We ran r2SCAN calculations in VASP 6.6.1 for 15 point defects in crystals that contain oxygen, and the table gives their maximum gap near the Fermi level and outward shift of the neighbours.

| crystal | crystal structure | defect | max. gap near the Fermi level (eV) | mean outward shift of neighbours (Å) |
|---|---|---|---|---|
| Cd2SnO4 | Pbam | O vacancy (5-fold site), cell of 27 atoms | 0.3 | -0.05 |
| WMoO6 | P4/n | Mo vacancy, cell of 31 atoms | 0.5 | 0.03 |
| ZrSeO | P4/nmm | Se vacancy, cell of 23 atoms | 1.0 | -0.04 |
| MgZn2O3 | Cmc2_1 | O vacancy (next to 3 Mg and 1 Zn), cell of 23 atoms | 1.6 | -0.06 |
| Mg5ZnO6 | P-6m2 | O vacancy (site 2 of 4), cell of 35 atoms | 1.7 | 0.02 |
| Mg4ZnCdO6 | Cm | Mg vacancy (site 1 of 4), cell of 35 atoms | 2.2 | 0.26 |
| MgGaInO4 | R3m | In-on-Ga antisite, cell of 28 atoms | 2.6 | 0.13 |
| Na6BrClO2 | Fm-3m | Na vacancy, cell of 39 atoms | 2.6 | 0.11 |
| MgZnO2 | R-3m | O vacancy, cell of 27 atoms | 3.0 | -0.07 |
| Li3ClO | Pm-3m | O vacancy, cell of 39 atoms | 3.1 | 0.07 |
| Na2SeO4 | Fddd | O vacancy, cell of 27 atoms | 3.7 | -0.23 |
| SiGeO4 | Pnc2 | Ge-on-Si antisite, cell of 24 atoms | 4.1 | 0.07 |
| Al2SiO5 | Pnma | Al vacancy (4-fold site), cell of 31 atoms | 4.5 | 0.11 |
| ZrHf3O8 | I-42m | Zr-on-Hf antisite (4-fold site), cell of 24 atoms | 4.9 | 0.02 |
| ScAl2GaO6 | R3 | Sc-on-Ga antisite, cell of 40 atoms | 5.4 | 0.07 |

The outward shifts of the neighbours do not follow the maximum gaps near the Fermi level in any recognisable pattern.